Gap between filled and empty levels and distance to the site's neighbours of point defects in crystals that contain oxygen

Here we have 13 point defects in crystals that contain oxygen, and for each one the table lists the gap between filled and empty levels and distance to the site's neighbours, all calculated with PBEsol in the unnamed code.

```
crystal,crystal structure,defect,gap between filled and empty levels (eV),mean distance to neighbours (Å)
Ta3VO10,Pm,2.5% N,0.40,1.9829
Lu2NbVO8,I-4,"Zr-doped, cell of 24 atoms",0.00,2.2148
Bi2SeO2,I4/mmm,"Al-doped, cell of 25 atoms",0.65,1.8283
Mg2ZnO3,P-3m1,"Cu-doped, cell of 54 atoms",0.00,2.1331
TiO2,P6_222,"Er-doped, cell of 27 atoms",0.38,2.0438
Ti3PbO7,P2_1/m,"Sb-doped, cell of 44 atoms",0.00,2.2596
Rb2IBrO6,R3m,4.17% N,0.43,1.9095
AlInO3,R32,"Cl-doped, cell of 40 atoms",0.00,2.3564
Mg3ZnO4,Pm-3m,"Cu-doped, cell of 32 atoms",0.11,2.1332
MgZnO2,R-3m,"N-doped, −1.5% biaxial strain in the (0001) plane, cell of 52 atoms",0.00,2.0979
GeO2,rutile,12.5% Se,1.55,1.9970
Mg2Zn3CdO6,Cm,"Y-doped, cell of 36 atoms",0.00,2.1277
ZrO2,Pca2_1,"Ti-doped, cell of 48 atoms",3.00,2.0834
```

Look at N-doped MgZnO2 and Ti-doped ZrO2. Their distance to the site's neighbours is nearly the same (2.0979 Å, 2.0834 Å), but the gap between filled and empty levels is not: 0.00 eV for N-doped MgZnO2, 3.00 eV for Ti-doped ZrO2. As a rough rule in this table, a larger distance to the site's neighbours goes along with a smaller gap between filled and empty levels, with some exceptions. Not every pair fits. With 2.1332 Å, Cu-doped Mg3ZnO4 has a larger distance to the site's neighbours than N-doped MgZnO2 (2.0979 Å), and still its gap between filled and empty levels of 0.11 eV is larger than that of N-doped MgZnO2, 0.00 eV.